## Sheets that contain titanium: calculated density of states near the Fermi level and work function

For 9 sheets that contain titanium, the density of states near the Fermi level and work function were calculated with LDA using GPAW, and the results are collected in the table below. These calculations start from structures that had already been relaxed with r2SCAN+D3(BJ).

| crystal | form | DOS within 0.2 eV of the Fermi level (states/eV per atom) | work function (eV) |
|---|---|---|---|
| TiNbSe | single layer | 0.6 | 4.59 |
| Ti2PTe2 | parallel, Te over Te | 0.5 | 5.14 |
| TiCl3 | single layer | 0.8 | 5.31 |
| TiClO | 2 layers | 0.5 | 5.36 |
| TiSe2 | 5 layers | 0.3 | 5.62 |
| Zr2TiSe6 | 2 layers | 0.1 | 5.64 |
| HfTiSe2S2 | 2 layers | 0.1 | 5.80 |
| TiSn2Se6 | 2 layers | 0.3 | 5.87 |
| TiSnSe3S | 2 layers | 0.2 | 6.02 |

The largest work function in the table belongs to TiSnSe3S, at 6.02 eV, and the smallest to TiNbSe, at 4.59 eV. On the whole, the work function tends to fall as the density of states near the Fermi level rises. The tendency does not hold for TiSn2Se6 and Zr2TiSe6. The density of states near the Fermi level is 0.3 states/eV per atom for TiSn2Se6 and 0.1 states/eV per atom for Zr2TiSe6, while the work function is 5.87 eV and 5.64 eV respectively, so the work function of TiSn2Se6 is larger.